### Crystals that contain silicon, calculated density of states near the Fermi level and mean nearest-neighbour distance

Below are calculated values of the density of states near the Fermi level and mean nearest-neighbour distance for 8 crystals that contain silicon. The method throughout was TPSS, run in VASP 6.6.1.

```
crystal            DOS within 0.2 eV of the Fermi level (states/eV per atom)  mean nearest-neighbour distance (Å)
Ti3NbSi4 (Pmmm)                                                        0.575                                 2.60
Ti3TaSi4 (Pmmm)                                                        0.570                                 2.59
VSi2 (P6_222)                                                          0.568                                 2.47
VSi2 (P6_422)                                                          0.568                                 2.47
PdPtSiGe (P2_1/m)                                                      0.269                                 2.46
PtSi2 (Pnnm)                                                           0.325                                 2.39
CoPtIr2Si4 (Pm)                                                        0.247                                 2.36
CoNiIrSi6 (I4mm)                                                       0.283                                 2.33
```

Mean nearest-neighbour distance and density of states near the Fermi level broadly go together here: a larger mean nearest-neighbour distance usually comes with a higher density of states near the Fermi level. It does not hold for PdPtSiGe against PtSi2: mean nearest-neighbour distance 2.46 Å against 2.39 Å, but density of states near the Fermi level 0.269 states/eV per atom against 0.325 states/eV per atom, so the density of states near the Fermi level of PdPtSiGe is lower. The mean nearest-neighbour distance is largest for Ti3NbSi4 (2.60 Å) and smallest for CoNiIrSi6 (2.33 Å).